### Calculated density and volume per atom of crystals of space group P4/mmm

For 10 crystals of space group P4/mmm we computed the density and volume per atom at the PBE level in VASP. The results are given in the following table. The mean atomic mass column is derived from the formula alone and is not part of the computed results.

```
crystal  density (g/cm³)  mean atomic mass (u)  volume per atom (Å³)
BaY                4.347                   113                  43.2
Cd4S               4.780                    96                  33.5
CdTe               7.438                   120                  26.8
NaHf               6.596                   101                  25.4
KRuB               3.525                    50                  23.7
SiTeS              4.778                    63                  21.8
BeS4               2.661                    27                  17.1
ZrSi7              3.902                    36                  15.3
CaC                2.857                    26                  15.1
HoO3               7.198                    53                  12.3
```

Looking at the volume per atom, BaY comes out on top with 43.2 Å³, and HoO3 comes last with 12.3 Å³. The volume per atom and the mean atomic mass mostly move together here. A crystal with a larger volume per atom usually also has a higher mean atomic mass. One exception is BeS4 compared with HoO3: BeS4 has the larger volume per atom of the two (17.1 Å³ against 12.3 Å³), yet its mean atomic mass is lower (27 u against 53 u).